### Table of minimum direct gaps for crystals that contain magnesium

14 crystals that contain magnesium were calculated with G0W0@PBEsol in VASP 6.6.1. The table gives their minimum direct gaps. Structures were relaxed beforehand with PBEsol. Unlike the other columns, mean atomic mass follows directly from the formula.

| crystal | structure | minimum direct gap (eV) | mean atomic mass (u) |
|---|---|---|---|
| BaMgCdTeO6 | F-43m | 1.3 | 49.76 |
| MgPbSe2 | R-3m | 1.5 | 97.36 |
| Mg2AsI | R3m | 1.6 | 62.61 |
| MgZn2O3 | I-4m2 | 3.0 | 33.84 |
| LiMgP | half-Heusler | 3.5 | 20.74 |
| MgSe | NiAs type | 3.7 | 51.64 |
| MgZnO2 | P-4m2 | 3.8 | 30.42 |
| CaMgSO | R3m | 3.8 | 28.11 |
| Mg3CdS4 | P-43m | 4.1 | 39.20 |
| Mg3ZnO4 | P3m1 | 4.1 | 25.29 |
| Mg2ZnO3 | I4/mmm | 5.3 | 27.00 |
| MgO | P4_2/mnm | 5.7 | 20.15 |
| Mg2TiSiO6 | R3 | 6.0 | 22.06 |
| MgGeO3 | R-3 | 6.4 | 28.99 |

MgGeO3 has the largest minimum direct gap in the table, 6.4 eV, and BaMgCdTeO6 the smallest, 1.3 eV. Where the minimum direct gap is larger, the mean atomic mass is usually lower. Counterexample: MgGeO3, minimum direct gap 6.4 eV, mean atomic mass 28.99 u, against LiMgP, minimum direct gap 3.5 eV, mean atomic mass 20.74 u. The minimum direct gap is larger for MgGeO3, the mean atomic mass higher. Averaged over the 9 crystals that contain oxygen, the minimum direct gap is 4.4 eV. The remaining entries average 2.9 eV.